## Calculated band gap, electron affinity and ionisation energy of sheets that contain germanium

Listed here are 8 sheets that contain germanium with their band gap, electron affinity and ionisation energy. All values were calculated with LDA in VASP. Geometries come from an earlier relaxation with rev-vdW-DF2.

```
crystal	form	band gap (eV)	electron affinity (eV)	ionisation energy (eV)
TlGeF3	2 layers	3.29	2.838	6.124
GePbS3	single layer	2.12	3.982	6.103
Sc2Ge2Se5	single layer	0.87	5.186	6.055
Ge2NCl	2 layers	0.86	4.876	5.737
Ge2PBr	single layer	1.15	4.578	5.725
GeBi2Te4	single layer	0.93	4.470	5.398
GeSnBi4Te8	single layer	0.63	4.565	5.191
GeSe	4 layers	0.78	3.990	4.771
```

Crystals with a larger band gap mostly have a higher ionisation energy as well. This does not hold for Ge2PBr and Sc2Ge2Se5. The band gap of Ge2PBr is larger (1.15 eV against 0.87 eV), while its ionisation energy is lower (5.725 eV against 6.055 eV).

An exception of the same kind is GeBi2Te4 compared with Ge2NCl. Here GeBi2Te4 has the larger band gap (0.93 eV against 0.86 eV for Ge2NCl), and its ionisation energy is nevertheless lower (5.398 eV against 5.737 eV). Of all entries, TlGeF3 has the largest band gap (3.29 eV) and GeSnBi4Te8 the smallest (0.63 eV).